# Calculated gap between filled and empty levels, maximum atomic spin moment and maximum shift of a host atom of point defects in crystals that contain oxygen

For each of 6 point defects in crystals that contain oxygen, the table lists the gap between filled and empty levels, maximum atomic spin moment and maximum shift of a host atom. These are computed values, obtained with r2SCAN as implemented in the unnamed plane-wave code.

\begin{tabular}{lrrrrr}
\hline
crystal & crystal structure & defect & gap between filled and empty levels (eV) & max. spin moment of an atom (μB) & max. shift of a host atom (Å) \\
\hline
MgMnTeO6 & P312 & Te interstitial, cell of 28 atoms & 0.19 & 2.371 & 2.10 \\
La2O3 & C2/m & La vacancy, −2.4\% biaxial strain in the (10-10) plane, cell of 29 atoms & 0.34 & 0.667 & 0.89 \\
Ag2ReTcO8 & I-4 & Ag vacancy (site 1 of 2), cell of 23 atoms & 0.00 & 0.225 & 0.29 \\
TiZnO3 & R-3 & Zn vacancy, cell of 39 atoms & 0.00 & 0.151 & 0.17 \\
Cd2GeSnO6 & R3 & Cd vacancy (site 2 of 2), cell of 39 atoms & 0.03 & 0.256 & 0.15 \\
HfTi2VO8 & Pm & Hf-on-Ti antisite (site 2 of 2), cell of 24 atoms & 0.62 & 0.794 & 0.11 \\
\hline
\end{tabular}

If one sorts the crystals by gap between filled and empty levels, the maximum atomic spin moment mostly increases along with it: a larger gap between filled and empty levels tends to come with a larger maximum atomic spin moment. Compare the La vacancy in La2O3 with the Te interstitial in MgMnTeO6. The gap between filled and empty levels of the La vacancy in La2O3 is larger (0.34 eV against 0.19 eV), while its maximum atomic spin moment is smaller (0.667 μB against 2.371 μB), contrary to the tendency.